**Calculated mean nearest-neighbour distances across crystals that contain lithium**

Calculations with PET-MAD-S 1.6 in UPET 0.3.1 supply the mean nearest-neighbour distances of 15 crystals that contain lithium, which the following table sets side by side. The formula alone fixes the mean atomic mass, so this column is not a computed result.

```json
[
  {"crystal": "LiPb", "structure": "Amm2", "mean atomic mass (u)": 107.1, "mean nearest-neighbour distance (Å)": 3.033},
  {"crystal": "LiHg", "structure": "CsCl type", "mean atomic mass (u)": 103.8, "mean nearest-neighbour distance (Å)": 2.855},
  {"crystal": "Cs2LiInBr6", "structure": "P4/mmm", "mean atomic mass (u)": 86.7, "mean nearest-neighbour distance (Å)": 2.923},
  {"crystal": "Li2AuSb", "structure": "F-43m", "mean atomic mass (u)": 83.2, "mean nearest-neighbour distance (Å)": 2.835},
  {"crystal": "LiNbSe3", "structure": "R-3c", "mean atomic mass (u)": 67.4, "mean nearest-neighbour distance (Å)": 2.535},
  {"crystal": "Li2TaNbN2Cl2", "structure": "P-6m2", "mean atomic mass (u)": 48.3, "mean nearest-neighbour distance (Å)": 2.268},
  {"crystal": "LiSbS2", "structure": "R3m", "mean atomic mass (u)": 48.2, "mean nearest-neighbour distance (Å)": 2.429},
  {"crystal": "Li2Mg4CoAu", "structure": "R-3m", "mean atomic mass (u)": 45.9, "mean nearest-neighbour distance (Å)": 2.710},
  {"crystal": "Li7VAs4", "structure": "C2/c", "mean atomic mass (u)": 33.3, "mean nearest-neighbour distance (Å)": 2.491},
  {"crystal": "Li3Ag", "structure": "Cu3Au type", "mean atomic mass (u)": 32.2, "mean nearest-neighbour distance (Å)": 2.882},
  {"crystal": "Li3Ge", "structure": "Fm-3m", "mean atomic mass (u)": 23.4, "mean nearest-neighbour distance (Å)": 2.681},
  {"crystal": "LiGaPdH6", "structure": "P-31c", "mean atomic mass (u)": 21.0, "mean nearest-neighbour distance (Å)": 1.777},
  {"crystal": "Li5Zn", "structure": "P-62m", "mean atomic mass (u)": 16.7, "mean nearest-neighbour distance (Å)": 2.826},
  {"crystal": "Li3N", "structure": "P6/mmm", "mean atomic mass (u)": 8.7, "mean nearest-neighbour distance (Å)": 2.008},
  {"crystal": "LiAlH4", "structure": "I4_1/a", "mean atomic mass (u)": 6.3, "mean nearest-neighbour distance (Å)": 1.702}
]
```

The mean nearest-neighbour distance ranges from 1.702 Å for LiAlH4 up to 3.033 Å for LiPb. Crystals with a larger mean nearest-neighbour distance mostly have a higher mean atomic mass as well. The trend does not hold for Li5Zn and Li2TaNbN2Cl2. The mean nearest-neighbour distance of Li5Zn (2.826 Å) exceeds that of Li2TaNbN2Cl2 (2.268 Å), while the mean atomic mass of Li5Zn (16.7 u) is lower than the 48.3 u of Li2TaNbN2Cl2. LiHg and Li3Ag have nearly the same mean nearest-neighbour distance, 2.855 Å and 2.882 Å, but clearly different mean atomic masses, 103.8 u and 32.2 u.